The table below lists the defect formation energy, outward shift of the neighbours and maximum shift of a host atom of 8 point defects in crystals that contain silicon, which we calculate with SevenNet-l3i5 in SevenNet.

| crystal | crystal structure | defect | defect formation energy (eV) | mean outward shift of neighbours (Å) | max. shift of a host atom (Å) |
|---|---|---|---|---|---|
| TiSi2 | Fddd | Si vacancy, +2.4% biaxial strain in the (001) plane, cell of 35 atoms | 1.7 | 0.0 | 0.188 |
| HfSi | Pnma | Hf vacancy, cell of 31 atoms | 3.5 | −0.1 | 0.108 |
| Ge2SiN4 | Cc | Ge-on-Si antisite, cell of 28 atoms | 2.3 | 0.1 | 0.098 |
| Si3Ge3N8 | C2 | Ge-on-Si antisite (site 2 of 2), cell of 28 atoms | 2.3 | 0.1 | 0.094 |
| SiC | R3m | C vacancy (site 5 of 5), cell of 69 atoms | 2.2 | −0.1 | 0.078 |
| Si4Ge7Sn3 | I-4m2 | Ge-on-Si antisite (site 2 of 2), cell of 28 atoms | −0.1 | 0.1 | 0.061 |
| SiGe | zinc blende | Ge-on-Si antisite, cell of 32 atoms | −0.1 | 0.1 | 0.054 |
| FeCoSi4 | R-3m | Fe-on-Co antisite, cell of 24 atoms | 0.3 | 0.0 | 0.012 |

The defect formation energy and the maximum shift of a host atom largely go together: a higher defect formation energy usually comes with a larger maximum shift of a host atom. Compared with the Si vacancy in TiSi2, the Ge-on-Si antisite in Si3Ge3N8 has a higher defect formation energy, 2.3 eV against 1.7 eV, but a maximum shift of a host atom that is smaller, 0.094 Å against 0.188 Å. All defects here carry no charge. Their energies assume exchange of atoms with the pure elements.